We calculated the maximum shift of a host atom, outward shift of the neighbours and defect formation energy of 7 point defects in crystals that contain aluminium with MACE-MPA-0, using MACE, and collected the results in the table below.

| crystal | crystal structure | defect | max. shift of a host atom (Å) | mean outward shift of neighbours (Å) | defect formation energy (eV) |
|---|---|---|---|---|---|
| ScAl3O6 | R3 | Al vacancy (site 1 of 3), cell of 39 atoms | 0.39 | 0.189 | 11.5 |
| AlGa2N3 | Cmc2_1 | N vacancy (site 2 of 3), cell of 23 atoms | 0.12 | -0.085 | 3.8 |
| CeAl2 | cubic Laves | Ce vacancy, cell of 23 atoms | 0.11 | -0.005 | 2.3 |
| AlIn5As6 | Cm | In-on-As antisite (site 5 of 6), cell of 24 atoms | 0.18 | 0.091 | 1.7 |
| Nb2AlCu | Pmmm | Nb-on-Cu antisite, cell of 32 atoms | 0.06 | 0.037 | 0.4 |
| Al5Mo | R-3c | Mo-on-Al antisite (next to 10 Al and 2 Mo), cell of 48 atoms | 0.10 | -0.017 | 0.0 |
| Al3GaO6 | R3 | Al-on-Ga antisite, cell of 40 atoms | 0.07 | -0.055 | -2.9 |

The highest defect formation energy in the table was found for the Al vacancy in ScAl3O6, at 11.5 eV, and the lowest for the Al-on-Ga antisite in Al3GaO6, at -2.9 eV. Across the table, the maximum shift of a host atom and the defect formation energy mostly increased together. One deviation concerned the In-on-As antisite in AlIn5As6 and the N vacancy in AlGa2N3. Although the In-on-As antisite in AlIn5As6 had the larger maximum shift of a host atom, with 0.18 Å against 0.12 Å, its defect formation energy (1.7 eV) was lower than that of the N vacancy in AlGa2N3 (3.8 eV). The defects considered carried no charge, and their energies were given relative to the pure elements with which atoms were exchanged.